The table below listed the band gap and formation energy of 12 crystals of space group P2_1/m that contain selenium, all calculated with rev-vdW-DF2 in VASP 6.6.1.

```
crystal    band gap (eV)  formation energy (eV/atom)
TiTeSe               0.0                     −0.9330
GeSnTeSe             0.4                     −0.2205
TiPtSe4              0.0                     −0.7252
Ge4Te2SeS            0.4                     −0.1819
HfPtSe4              0.5                     −0.8302
W2Te3Se              0.0                     −0.1825
PdSeO3               1.0                     −0.7174
Ge3SnSe4             0.5                     −0.2916
Ti2Te3Se             0.0                     −0.8144
W2SeS3               0.9                     −0.8607
PtSnSe4              0.2                     −0.3706
ZrPtSe4              0.4                     −0.8387
```

At one end of the range stood Ge4Te2SeS, with a formation energy of −0.1819 eV/atom, the highest formation energy in the table. At the other end stood TiTeSe, with −0.9330 eV/atom. Knowing the band gap of a crystal in this set did not tell us much about its formation energy. We split the table into the 3 crystals that contain germanium and the others. The mean formation energy was −0.2313 eV/atom for the first group and −0.6970 eV/atom for the second. With only one element exchanged for its heavier group partner at each step, the formation energy did not move consistently: TiPtSe4 −0.7252 eV/atom, ZrPtSe4 −0.8387 eV/atom, HfPtSe4 −0.8302 eV/atom.